The table lists the minimum direct gap, mean nearest-neighbour distance and formation energy of 9 crystals of space group R3m. I calculated all values with r2SCAN in VASP 6.6.1.

```
crystal    minimum direct gap (eV)  mean nearest-neighbour distance (Å)  formation energy (eV/atom)
SrAsH                         1.99                                1.947                      -0.879
ScAlIn2N4                     2.12                                2.217                      -0.798
Cd3PbSe4                      1.46                                2.692                      -0.658
TlGeI3                        1.09                                2.891                      -0.593
Al4SbP3                       1.10                                2.400                      -0.555
In4CdP4Se                     0.87                                2.554                      -0.435
Al4InSb5                      1.20                                2.686                      -0.241
ZrGeC2                        1.47                                2.050                       0.132
GeC                           3.56                                1.977                       0.312
```

At the top of the mean nearest-neighbour distance range is TlGeI3 with 2.891 Å, and at the bottom is SrAsH with 1.947 Å. Where the minimum direct gap is larger, the mean nearest-neighbour distance is mostly smaller. An exception to this is Cd3PbSe4. Its minimum direct gap (1.46 eV) is larger than that of Al4SbP3 (1.10 eV), yet its mean nearest-neighbour distance (2.692 Å) is larger than the 2.400 Å of Al4SbP3. A pair with almost equal minimum direct gap is Cd3PbSe4 and ZrGeC2, at 1.46 eV and 1.47 eV. Their mean nearest-neighbour distance differs clearly, at 2.692 Å and 2.050 Å.